We calculated the density, volume per atom, formation energy and bulk modulus of 11 crystals of space group Im-3m with PBEsol. The runs were done in VASP. The table below collects the results.

\begin{tabular}{lrrrr}
\hline
crystal & density (g/cm³) & volume per atom (Å³) & formation energy (eV/atom) & bulk modulus (GPa) \\
\hline
Al4NiOs3 & 11.670 & 13.114 & -0.46 & 232.9 \\
Fe4Co3Pt & 10.539 & 11.724 & 0.02 & 221.0 \\
Al4Co3Os & 8.253 & 11.945 & -0.57 & 207.9 \\
Ta7Ag & 16.375 & 17.423 & 0.12 & 203.1 \\
Sc4Cu3Ru & 5.984 & 16.357 & -0.34 & 112.3 \\
Sc4CuAg3 & 6.280 & 18.739 & -0.27 & 93.0 \\
Sc3Al4Ni & 3.625 & 17.265 & -0.34 & 90.3 \\
YSc3Ag4 & 6.705 & 20.283 & -0.29 & 86.4 \\
Ca12SiSn3O4 & 3.599 & 21.438 & -1.67 & 61.2 \\
K4BrCl3 & 2.604 & 27.316 & -1.89 & 21.1 \\
Cs4I3Cl & 4.521 & 43.511 & -1.75 & 13.4 \\
\hline
\end{tabular}

The density reaches its maximum of 16.375 g/cm³ for Ta7Ag. Its minimum, 2.604 g/cm³, belongs to K4BrCl3. Crystals with a higher bulk modulus tend to have a higher density. The trend is not strict. Compare Fe4Co3Pt with Ta7Ag. The bulk modulus is higher for Fe4Co3Pt (221.0 GPa against 203.1 GPa). The density is lower for Fe4Co3Pt (10.539 g/cm³ against 16.375 g/cm³).